**Table of densities of states near the Fermi level for crystals of four elements**

Below are the densities of states near the Fermi level of 15 crystals of four elements. They were calculated with PBE+D3. The program was GPAW. The structures used here were not relaxed with the same method. Their relaxation had been done with PBE. The mean atomic mass is fixed by the composition. It was not calculated.

```
crystal            mean atomic mass (u)  DOS within 0.2 eV of the Fermi level (states/eV per atom)
LuAuSeS (R3m)                    120.74                                                       0.03
InB3Sb2P2 (Pm)                    56.59                                                       0.29
Ba3SiGe2Sn3 (R32)                104.61                                                       0.48
GaInSbP (R3m)                     84.32                                                       0.15
LiHgB2C2 (P-3m1)                  42.20                                                       0.23
CdHgAsCl (P3m1)                  105.84                                                       0.16
InAuSeS (R3m)                    105.71                                                       0.49
GaInBAs3 (P3m1)                   70.02                                                       0.05
Ba3Cu3SiGe2 (R32)                 86.22                                                       0.67
In2CdSnO6 (P-6m2)                 55.68                                                       0.10
Ga3InSb2P2 (Pm)                   78.68                                                       0.04
GaInAsN (P3m1)                    68.37                                                       0.29
LiAgB2C2 (P-3m1)                  26.74                                                       0.09
Ba3Al3SiGe2 (R32)                 74.03                                                       0.55
Ba3Cd3SiGe2 (R32)                102.51                                                       0.35
```

In this table, the mean atomic mass and the density of states near the Fermi level show no clear relation. 4 crystals in the table contain germanium. Their mean density of states near the Fermi level is 0.51 states/eV per atom. The mean for the other crystals is 0.17 states/eV per atom.

These results say nothing about whether each crystal can be made. Some are known only from calculations.